Below are 11 films with (11-20) faces. For each, the table gives band gap, electron affinity and ionisation energy, calculated with HSE06 in VASP. Each crystal structure was first relaxed with PBEsol, then used in these calculations.

\begin{tabular}{lrrrrr}
\hline
crystal & crystal structure & film & band gap (eV) & electron affinity (eV) & ionisation energy (eV) \\
\hline
YAlN2(11-20) & R-3m & 4.8 Å & 1.2 & 2.437 & 3.66 \\
Pb2SeS(11-20) & R-3m & 8.5 Å & 1.8 & 3.244 & 5.03 \\
AlGaInSb3(11-20) & P3m1 & 8.9 Å & 1.3 & 3.786 & 5.08 \\
Li2SnN2(11-20) & P-3m1 & 9.8 Å & 1.9 & 3.218 & 5.11 \\
InTlS2(11-20) & R-3m & 5.8 Å & 1.7 & 3.595 & 5.26 \\
NaBiS2(11-20) & R-3m & 12.0 Å & 2.4 & 2.915 & 5.27 \\
In3SbP2(11-20) & P3m1 & 8.6 Å & 1.7 & 3.632 & 5.31 \\
AlAs(11-20) & wurtzite & 12.0 Å & 2.2 & 3.628 & 5.86 \\
MgSnN2(11-20) & P3m1 & 6.8 Å & 1.4 & 4.492 & 5.90 \\
InN(11-20) & wurtzite & 7.1 Å & 1.3 & 4.608 & 5.91 \\
Al2AsP(11-20) & R3m & 9.9 Å & 1.5 & 4.470 & 5.96 \\
\hline
\end{tabular}

There is a tendency here. Crystals with a higher ionisation energy mostly show a larger electron affinity too. Take NaBiS2(11-20) and AlGaInSb3(11-20). NaBiS2(11-20) has the higher ionisation energy, 5.27 eV against 5.08 eV. But its electron affinity is smaller, 2.915 eV against 3.786 eV. Of all the crystals here, Al2AsP(11-20) has the highest ionisation energy. Its value is 5.96 eV. The lowest ionisation energy is that of YAlN2(11-20), 3.66 eV.